### Computed band gap and effective hole mass, crystals of space group Imm2

The table below lists the band gap and effective hole mass of 9 crystals of space group Imm2, which I calculated with rSCAN in VASP 6.6.1. The geometries come from an earlier relaxation with PBEsol.

| crystal | band gap (eV) | hole mass (mₑ) |
|---|---|---|
| Ga2InAs2P | 0.76 | 0.1 |
| Al2Ga3Sb5 | 0.82 | 0.1 |
| Al2Ga3As5 | 1.48 | 0.2 |
| MgZn2Cd2Te5 | 1.64 | 0.3 |
| Al5As2P3 | 1.77 | 0.3 |
| Al2Ga3P5 | 1.90 | 0.3 |
| CaTi2PbO6 | 2.10 | 1.4 |
| CaMgTi2O6 | 2.77 | 1.0 |
| Si2GeSnO8 | 3.31 | 1.4 |

- Si2GeSnO8 has the largest band gap in the table, 3.31 eV, and Ga2InAs2P has the smallest band gap, 0.76 eV.
- As a rule in this table, a larger effective hole mass goes together with a larger band gap.
- An exception is CaTi2PbO6: its effective hole mass is larger than that of CaMgTi2O6 (1.4 mₑ against 1.0 mₑ), yet its band gap is smaller (2.10 eV against 2.77 eV).